For 14 crystals that contain silver, density of states at the Fermi level and volume per atom were calculated with PBE, using the unnamed plane-wave code. The table gives the results. The mean atomic mass is not a calculated result. It follows from the formula.

| crystal | structure | DOS at the Fermi level (states/eV per atom) | volume per atom (Å³) | mean atomic mass (u) |
|---|---|---|---|---|
| GaInCuAgO4 | P3m1 | 0.05 | 13.3 | 52 |
| Ag2O | CdI2 type | 0.69 | 14.7 | 77 |
| DyAgO2 | I4_1/amd | 0.37 | 14.8 | 76 |
| Ni2AgSn | Heusler | 0.58 | 14.8 | 86 |
| Cu5AgSn2 | Pmm2 | 0.26 | 15.5 | 83 |
| Ag2F | CdI2 type | 0.13 | 15.5 | 78 |
| Ti2CuAg | P4mm | 0.62 | 15.8 | 67 |
| NdAgO2 | I4_1/amd | 0.37 | 16.0 | 71 |
| AlAg | Pmmn | 0.23 | 16.8 | 67 |
| AgHgPd2 | C2/m | 0.50 | 17.3 | 130 |
| MgAg3 | P6_3/mmc | 0.23 | 18.0 | 87 |
| Ag2Cl | CdI2 type | 0.18 | 20.0 | 84 |
| InAg3O2 | R-3m | 0.08 | 20.1 | 78 |
| BaAg2As2 | I4/mmm | 0.43 | 24.0 | 101 |

Of all entries, Ag2O shows the highest density of states at the Fermi level (0.69 states/eV per atom) and GaInCuAgO4 the lowest (0.05 states/eV per atom). Across these crystals, mean atomic mass does not follow density of states at the Fermi level in any clear way.